Crystals of space group P-43m that contain antimony: Poisson's ratio, lattice parameter a and transverse speed of sound

Calculations with GPAW 26.7.0 at the PBEsol level have now been completed for 9 crystals of space group P-43m that contain antimony, and the table gives their Poisson's ratio, lattice parameter a and transverse speed of sound.

<table>
<tr><th>crystal</th><th>Poisson's ratio</th><th>a (Å)</th><th>transverse speed of sound (km/s)</th></tr>
<tr><td>In4Sb3P</td><td>0.30</td><td>6.34</td><td>2.016</td></tr>
<tr><td>In4SbP3</td><td>0.30</td><td>6.03</td><td>2.338</td></tr>
<tr><td>Lu3YPt4Sb4</td><td>0.29</td><td>6.47</td><td>2.161</td></tr>
<tr><td>LuY3Pt4Sb4</td><td>0.29</td><td>6.50</td><td>2.285</td></tr>
<tr><td>Ga3InSb4</td><td>0.28</td><td>6.21</td><td>2.152</td></tr>
<tr><td>Al4Sb3P</td><td>0.27</td><td>5.98</td><td>2.862</td></tr>
<tr><td>Al4SbAs3</td><td>0.27</td><td>5.80</td><td>3.059</td></tr>
<tr><td>AlGa3Sb4</td><td>0.26</td><td>6.12</td><td>2.425</td></tr>
<tr><td>Ga4SbAs3</td><td>0.26</td><td>5.80</td><td>2.643</td></tr>
</table>

Averaged over the 3 crystals that contain aluminium, the lattice parameter a is 5.97 Å, compared with 6.22 Å for all others. Crystals with a higher transverse speed of sound mostly have a smaller lattice parameter a, though not in every case. For LuY3Pt4Sb4 and In4Sb3P, things go the other way: LuY3Pt4Sb4 leads in transverse speed of sound with 2.285 km/s against 2.016 km/s, but its lattice parameter a is larger, at 6.50 Å compared with 6.34 Å.